Table 1 lists the maximum atomic spin moment and volume per atom of 11 crystals of space group R3 that contain oxygen, calculated at the PBEsol level with VASP.

\begin{tabular}{lrr}
\hline
crystal & max. spin moment of an atom (μB) & volume per atom (Å³) \\
\hline
Ga3FeO6 & 4.0 & 9.845 \\
InFe3O6 & 3.8 & 10.441 \\
NbMn2RuO6 & 4.2 & 10.825 \\
LaFe2RuO6 & 3.5 & 11.187 \\
Mn3TeO6 & 4.3 & 11.359 \\
TiFeRuBiO6 & 3.6 & 11.387 \\
MnNiBi2O6 & 2.9 & 11.464 \\
Fe2BiAsO6 & 3.5 & 11.693 \\
ZrMn2PbO6 & 4.2 & 11.725 \\
Fe2SnPbO6 & 3.7 & 11.807 \\
Sc2FeBiO6 & 3.9 & 12.179 \\
\hline
\end{tabular}

Among the crystals listed, the largest volume per atom is found for Sc2FeBiO6, at 12.179 Å³, while Ga3FeO6 has the smallest, at 9.845 Å³. In the present data, maximum atomic spin moment and volume per atom vary largely independently of each other. Separating the 4 crystals that contain bismuth from the rest gives mean volumes per atom of 11.681 Å³ and 11.027 Å³, respectively.